The elastic constant C44 and volume per atom tabulated here were calculated for 15 crystals of space group P-43m. The calculations used MACE-MPA-0 and were run in MACE.

```
crystal	C44 (GPa)	volume per atom (Å³)
Ge5Sn3	28.0	27.4
Li3NbS4	5.3	29.1
Na3CuCl4	6.9	27.8
Mg3Cu3As4	25.9	20.3
SnC7	167.2	7.7
Mg3Ni3P4	27.5	16.6
SiGe7	54.9	22.9
Si7C	55.0	17.3
Rb4ZrSe4	7.6	37.9
V4Ni4Si3Pb	57.6	14.8
Ga3In5Pd4	18.5	21.1
Na3TaS4	1.5	41.0
MgSc4P4O	23.7	19.1
Cu3Sb2P4	18.3	21.6
Ca3ZnO4	33.5	16.7
```

As a rule, though not without exceptions, the crystals with a larger volume per atom are those with a lower elastic constant C44. One departure from the trend involves SiGe7 and MgSc4P4O. The volume per atom is 22.9 Å³ for SiGe7 and 19.1 Å³ for MgSc4P4O, whereas the elastic constant C44 is 54.9 GPa and 23.7 GPa respectively, so the elastic constant C44 of SiGe7 is higher despite its larger volume per atom. Of the crystals listed, Na3TaS4 has the largest volume per atom, at 41.0 Å³, and SnC7 the smallest volume per atom, at 7.7 Å³.